This table contains 10 crystals of space group C2/m that contain oxygen. Their formation energy, mean nearest-neighbour distance, minimum direct gap and effective electron mass were computed in Quantum ESPRESSO with PBEsol.

```
crystal,formation energy (eV/atom),mean nearest-neighbour distance (Å),minimum direct gap (eV),electron mass (mₑ)
Sn2OF5,-2.31,2.015,2.46,0.5
LaCO,-1.91,2.010,2.88,1.4
NaLiAl2O4,-2.67,1.991,5.54,0.4
Hf2In2O7,-2.57,1.988,2.62,0.5
Zr3GeO8,-2.97,1.981,2.24,0.6
Li5SbO5,-1.92,1.967,3.36,0.5
ScGaCu2O4,-1.87,1.881,1.39,0.5
Zn2SbAsO7,-1.30,1.837,1.72,0.3
ScAlO3,-3.34,1.830,4.41,1.3
LiCu7O4,-0.57,1.818,0.96,4.8
```

Of all entries, NaLiAl2O4 has the largest minimum direct gap, at 5.54 eV, while LiCu7O4 has the smallest, at 0.96 eV. Crystals with a larger minimum direct gap tend to have a lower formation energy. This tendency is not followed by Li5SbO5 and Zr3GeO8. Although Li5SbO5 has the larger minimum direct gap (3.36 eV, compared with 2.24 eV for Zr3GeO8), its formation energy of -1.92 eV/atom is higher than the -2.97 eV/atom of Zr3GeO8.